# Calculated values: band gap, ionisation energy and electron affinity of films with (111) faces

The table below lists the band gap, ionisation energy and electron affinity of 11 films with (111) faces, calculated with r2SCAN in VASP. The calculations start from structures previously relaxed with PBE.

| crystal | crystal structure | film | band gap (eV) | ionisation energy (eV) | electron affinity (eV) |
|---|---|---|---|---|---|
| Mg2Pb(111) | antifluorite | 8.0 Å | 0.538 | 3.63 | 3.1 |
| Si(111) | diamond | 18.9 Å, H-capped | 1.071 | 4.88 | 3.8 |
| Si3Cl(111) | – | 10 Å, H-capped, Cl at the surface | 1.189 | 5.97 | 4.8 |
| K2PdCl6(111) | Fm-3m | 5.7 Å | 1.700 | 7.22 | 5.5 |
| Rb2SnBr6(111) | Fm-3m | 19.1 Å | 1.817 | 6.71 | 4.9 |
| Rb2TeCl6(111) | Fm-3m | 6.1 Å | 3.016 | 6.40 | 3.4 |
| Cs2TeCl6(111) | Fm-3m | 6.2 Å | 3.107 | 6.30 | 3.2 |
| Ca2BrF3(111) | – | 13 Å, Br at the surface | 4.715 | 7.91 | 3.2 |
| Ca2HF3(111) | – | 13 Å, H at the surface | 5.103 | 6.27 | 1.2 |
| Ca2ClF3(111) | – | 13 Å, Cl at the surface | 6.008 | 8.98 | 3.0 |
| SrF2(111) | – | 10 Å, F at the surface | 7.085 | 8.07 | 1.0 |

As a rule, though with some exceptions, the ionisation energy is higher for crystals whose band gap is larger. The tendency does not hold for Ca2HF3(111) and K2PdCl6(111): Ca2HF3(111) has the larger band gap of the two, 5.103 eV against 1.700 eV, but its ionisation energy, 6.27 eV, is lower than that of K2PdCl6(111), 7.22 eV. A further exception is Cs2TeCl6(111), whose band gap of 3.107 eV is larger than the 1.817 eV of Rb2SnBr6(111), yet whose ionisation energy of 6.30 eV is lower than that of Rb2SnBr6(111) (6.71 eV). Among these crystals, Ca2ClF3(111) shows the highest ionisation energy (8.98 eV), while Mg2Pb(111) shows the lowest (3.63 eV).